Table: Debye temperature and lattice parameter a of crystals of space group P-4m2

This table holds the calculated Debye temperature and lattice parameter a of 10 crystals of space group P-4m2. The calculations were done in VASP at the r2SCAN+D3(BJ) level.

```
crystal  elastic Debye temperature (K)  a (Å)
CdSnAs2                         230.25  4.253
In2SbAs                         219.00  4.460
Al2SbAs                         344.29  4.174
In2AsP                          276.31  4.227
CdHgS2                          179.04  4.166
HgCdTe2                         146.35  4.621
Ga2SbAs                         303.35  4.156
InBN2                           654.83  2.924
HgCdSe2                         157.45  4.344
Hg2SeS                          137.30  4.265
```

The Debye temperature is highest for InBN2 (654.83 K) and lowest for Hg2SeS (137.30 K). In most cases, the crystal with the higher Debye temperature has the smaller lattice parameter a. This does not hold for CdSnAs2 and CdHgS2. The Debye temperature of CdSnAs2 is higher (230.25 K against 179.04 K), but its lattice parameter a of 4.253 Å is larger than the 4.166 Å of CdHgS2. Likewise, In2SbAs does not follow the tendency when set beside Hg2SeS. Its Debye temperature (219.00 K) is higher than that of Hg2SeS (137.30 K), while its lattice parameter a (4.460 Å) is larger than that of Hg2SeS (4.265 Å). Splitting the table helps here: the 4 crystals that contain mercury have an average Debye temperature of 155.03 K, the other crystals one of 338.00 K. Each step down the group in Al2SbAs 344.29 K, Ga2SbAs 303.35 K, In2SbAs 219.00 K gives a smaller value of the Debye temperature.